# Crystals that contain tantalum: calculated density and volume per atom

Listed here are 13 crystals that contain tantalum together with their density and volume per atom, as calculated in GPAW 26.7.0 at the LDA level. Unlike the other columns, the mean atomic mass is fixed by the formula and was not calculated.

```
crystal             structure  density (g/cm³)  mean atomic mass (u)  volume per atom (Å³)
TaNbBi2                  Imm2             13.2                 173.0                  21.8
TaCo3              Cu3Au type             13.2                  89.4                  11.3
Ta2PC                  P4/mmm             12.8                 101.2                  13.2
TaAs                   I4_1md             12.7                 127.9                  16.7
HfTaGe2                P4/mmm             11.7                 126.2                  17.9
TaP                 rock salt             11.4                 106.0                  15.5
TiTaN2                  P-6m2             11.0                  64.2                   9.7
TaV2N3                    R32             10.0                  54.1                   9.0
TaBiC2                 P6_3mc              9.6                 103.5                  17.9
TaNbP2                  P-6m2              9.1                  84.0                  15.3
SrTaO3       cubic perovskite              8.3                  63.3                  12.6
Ta4Al11Pt                C222              8.3                  76.0                  15.2
Ti4TaNb2Al9              Pmmm              5.4                  50.1                  15.5
```

- The volume per atom and the mean atomic mass tend to go up and down together across the table.
- The tendency does not hold for TaCo3 and Ti4TaNb2Al9. Although TaCo3 has a higher mean atomic mass (89.4 u, against 50.1 u for Ti4TaNb2Al9), its volume per atom of 11.3 Å³ is smaller than the 15.5 Å³ of Ti4TaNb2Al9.
- The largest volume per atom here belongs to TaNbBi2 (21.8 Å³), and the smallest to TaV2N3 (9.0 Å³).